For this exercise we took 11 crystals of three elements and calculated their formation energy and mean nearest-neighbour distance with PBE, using VASP. The results are in the table. Unlike the other columns, the mean atomic mass needed no calculation. We worked it out from the formula.

| crystal | formation energy (eV/atom) | mean nearest-neighbour distance (Å) | mean atomic mass (u) |
|---|---|---|---|
| GaIr2Bi (P-6m2) | 0.007 | 2.6454 | 165.8 |
| In3AsP2 (C222) | −0.231 | 2.5997 | 80.2 |
| Al5Cu5Ru2 (R3) | −0.199 | 2.5400 | 54.6 |
| Mg2PCl (R3m) | −0.860 | 2.4749 | 28.8 |
| Ga3SbP2 (P3m1) | −0.259 | 2.4283 | 65.5 |
| ZnHgF4 (I4_1/amd) | −1.738 | 2.2793 | 57.0 |
| Hf4CN2 (I4/mmm) | −1.321 | 2.2440 | 107.7 |
| Zr2V3N5 (R-3m) | −1.214 | 2.1433 | 40.5 |
| Al2Ga5N7 (R-3m) | −0.328 | 2.1015 | 35.8 |
| Ge2As2O (Cmc2_1) | −0.376 | 2.0935 | 62.2 |
| Ti3NbO8 (Pmm2) | −2.927 | 1.8826 | 30.4 |

- Next we compared the formation energy with the mean nearest-neighbour distance. Crystals with a higher formation energy mostly had a larger mean nearest-neighbour distance as well, though not in every case.
- The trend did not hold for every pair. Ge2As2O had the higher formation energy (−0.376 eV/atom against −1.738 eV/atom), yet its mean nearest-neighbour distance (2.0935 Å) was smaller than that of ZnHgF4 (2.2793 Å).
- A second case that broke the pattern involved Al2Ga5N7 and Mg2PCl. For Al2Ga5N7 we obtained a formation energy of −0.328 eV/atom and a mean nearest-neighbour distance of 2.1015 Å, and for Mg2PCl a formation energy of −0.860 eV/atom and a mean nearest-neighbour distance of 2.4749 Å. So Al2Ga5N7 had the higher formation energy, but its mean nearest-neighbour distance was smaller.